## Calculated mean nearest-neighbour distance and band gap for crystals of space group P-43m

Entries: 8 crystals of space group P-43m. For each, mean nearest-neighbour distance and band gap as calculated with WC (SIESTA 5.4.2).

\begin{tabular}{lrr}
\hline
crystal & mean nearest-neighbour distance (Å) & band gap (eV) \\
\hline
Ga3InSb4 & 2.70 & 0.000 \\
TaCu3Te4 & 2.60 & 1.020 \\
In4SbAs3 & 2.69 & 0.000 \\
CdHg3Se4 & 2.66 & 0.000 \\
Cu3AgI4 & 2.61 & 1.343 \\
TaCu3Se4 & 2.45 & 1.592 \\
CuAg3I4 & 2.66 & 1.293 \\
TaCu3S4 & 2.33 & 1.946 \\
\hline
\end{tabular}

Where the band gap is larger, the mean nearest-neighbour distance is mostly smaller. Cu3AgI4 vs TaCu3Te4: the band gap of Cu3AgI4 is larger (1.343 eV vs 1.020 eV), its mean nearest-neighbour distance larger (2.61 Å vs 2.60 Å). Contrary to the trend.